# Comparing change in volume per atom and distance to the site's neighbours across point defects in crystals that contain yttrium

Below are 9 point defects in crystals that contain yttrium. Their change in volume per atom and distance to the site's neighbours come from calculations with PET-OMat-S, run in UPET 0.3.1.

<table>
<tr><th>crystal</th><th>crystal structure</th><th>defect</th><th>change in volume (%)</th><th>mean distance to neighbours (Å)</th></tr>
<tr><td>YRu3B2</td><td>P6/mmm</td><td>16.7% C</td><td>-0.5</td><td>2.13</td></tr>
<tr><td>Ba2YTaO6</td><td>Fm-3m</td><td>Mo-doped, cell of 40 atoms</td><td>-0.4</td><td>2.00</td></tr>
<tr><td>YMg2B6</td><td>Cmmm</td><td>Hf-doped, cell of 36 atoms</td><td>-2.0</td><td>2.53</td></tr>
<tr><td>LaYO3</td><td>Cm</td><td>5.56% N</td><td>0.7</td><td>2.35</td></tr>
<tr><td>Y2GaN3</td><td>P3m1</td><td>S-doped, cell of 24 atoms</td><td>3.4</td><td>2.65</td></tr>
<tr><td>YC2</td><td>Immm</td><td>Hf-doped, +1% biaxial strain in the (100) plane, cell of 24 atoms</td><td>-1.9</td><td>2.53</td></tr>
<tr><td>LiYGa4</td><td>P-6m2</td><td>16.7% Hf</td><td>-1.4</td><td>3.11</td></tr>
<tr><td>Y2O3</td><td>P-3m1</td><td>11.1% As</td><td>18.9</td><td>2.78</td></tr>
<tr><td>Y2ScInO6</td><td>R3</td><td>12.5% Zn</td><td>-1.3</td><td>2.27</td></tr>
</table>

The largest distance to the site's neighbours in this set belongs to LiYGa4 with 16.7% Hf, and the smallest distance to the site's neighbours belongs to Mo-doped Ba2YTaO6. Their values are 3.11 Å and 2.00 Å. Put the distance to the site's neighbours column next to the change in volume per atom column and no pattern appears. In this set there is no clear link between them.